Ionisation energy, electron affinity and band gap across a set of films that contain gallium

For 16 films that contain gallium, the ionisation energy, electron affinity and band gap were calculated with r2SCAN using VASP, and the results are collected in the following table. The geometries were taken from an earlier relaxation with PBE.

```
crystal            crystal structure                    film  ionisation energy (eV)  electron affinity (eV)  band gap (eV)
AlGaInP3(010)                   Imm2                   6.0 Å                   5.561                   4.844            0.7
Ga5Sb2As2P(100)                 Imm2                   6.3 Å                   5.148                   4.611            0.5
GaInN2(010)                       Cm                   6.8 Å                   5.680                   4.577            1.1
GaAlSb2(11-20)                  P3m1                   6.6 Å                   5.212                   4.550            0.7
LiGaO2(110)                   P4/mmm                   4.2 Å                   6.132                   4.331            1.8
GaIn2Sb3(100)                  I-4m2                   9.2 Å                   4.756                   4.050            0.7
GaIn4As3P2(100)                 Imm2                   8.5 Å                   5.236                   4.039            1.2
GaSb(110)                          –  9 Å, Sb at the surface                   4.750                   4.038            0.7
AlGa2In2P5(11-20)                R3m                   8.0 Å                   5.651                   3.976            1.7
GaIn3Sb4(010)                     Cm                   9.3 Å                   4.794                   3.905            0.9
GaInSbP(11-20)                  P3m1                   8.5 Å                   5.045                   3.886            1.2
AlGa2InP4(010)                    Cm                   9.9 Å                   5.688                   3.882            1.8
Al3GaPN3(11-20)                 P3m1                   8.3 Å                   4.720                   3.758            1.0
Ga3In2P5(010)                     Cm                   4.0 Å                   5.741                   3.594            2.1
GaAlN2(010)                   Pmc2_1                   5.5 Å                   5.946                   3.401            2.5
Ga2AsN(11-20)                   P3m1                   3.6 Å                   5.534                   3.162            2.4
```

Of the crystals listed, GaAlN2(010) has the largest band gap (2.5 eV), while the smallest band gap belongs to Ga5Sb2As2P(100) (0.5 eV). Sorting the crystals by band gap reveals a general tendency for the electron affinity to be smaller where the band gap is larger.

A counterexample is provided by LiGaO2(110), whose band gap of 1.8 eV is larger than the 1.0 eV of Al3GaPN3(11-20), while its electron affinity of 4.331 eV is larger than that of Al3GaPN3(11-20), which is 3.758 eV. The 6 crystals that contain antimony have a mean band gap of 0.8 eV, while the mean for the remaining crystals is 1.6 eV.